We used VASP with AM05 to calculate the density, density of states near the Fermi level, Fermi velocity and mean nearest-neighbour distance of 6 crystals that contain boron. The table shows the values.

| crystal | structure | density (g/cm³) | DOS within 0.2 eV of the Fermi level (states/eV per atom) | mean Fermi velocity (×10⁵ m/s) | mean nearest-neighbour distance (Å) |
|---|---|---|---|---|---|
| BSi2N | Pmm2 | 3.108 | 0.181 | 8.173 | 1.780 |
| B2SbN | R3m | 5.532 | 0.208 | 4.863 | 1.773 |
| NiB | Cmcm | 7.395 | 0.283 | 4.639 | 1.937 |
| VB2 | P6/mmm | 5.245 | 0.389 | 5.034 | 1.907 |
| NbVBC | P3m1 | 6.761 | 0.453 | 5.336 | 1.967 |
| CoNiB2 | P4/mmm | 7.654 | 0.496 | 3.368 | 2.130 |

The highest density in the table is that of CoNiB2, 7.654 g/cm³. The lowest is that of BSi2N, 3.108 g/cm³. There is a tendency for the Fermi velocity to decrease as the density increases. Compare NbVBC and B2SbN. The density is 6.761 g/cm³ for NbVBC and 5.532 g/cm³ for B2SbN. The Fermi velocity of NbVBC, 5.336 ×10⁵ m/s, is nevertheless higher than that of B2SbN, 4.863 ×10⁵ m/s.